Calculations with PBE in VASP supplied the maximum zone-centre phonon frequency without LO shift and band gap of the 15 crystals that contain sodium shown in the table.

| crystal | max. phonon at Γ, no LO shift (cm⁻¹) | band gap (eV) |
|---|---|---|
| K2NaAlF6 (Fm-3m) | 550 | 6.8 |
| NaCNO (R3m) | 2243 | 4.4 |
| NaSbF4 (R-3m) | 417 | 3.7 |
| NaScO2 (I4_1/amd) | 465 | 3.5 |
| NaGdO2 (I4_1/amd) | 394 | 3.2 |
| Na2TaSbO6 (R-3) | 864 | 2.7 |
| NaTi2BiO6 (P4mm) | 769 | 2.4 |
| Na3CuI4 (P-43m) | 152 | 2.1 |
| NaBeAs (half-Heusler) | 426 | 1.6 |
| NaYbTe2 (R-3m) | 156 | 1.3 |
| K2NaGaAs2 (Ibam) | 215 | 0.8 |
| NaBiS2 (P4/mmm) | 251 | 0.0 |
| NaIn (Fd-3m) | 162 | 0.0 |
| NaIn2 (P6/mmm) | 132 | 0.0 |
| Na2InAgP2 (P-4m2) | 270 | 0.0 |

Where the maximum zone-centre phonon frequency without LO shift is higher, the band gap is usually larger too. Take Na2InAgP2 and Na3CuI4. The maximum zone-centre phonon frequency without LO shift of Na2InAgP2 is higher, 270 cm⁻¹ against 152 cm⁻¹, but its band gap, 0.0 eV, is smaller than that of Na3CuI4, 2.1 eV. The 3 crystals that contain indium have a mean band gap of 0.0 eV. For the others, the mean is 2.7 eV.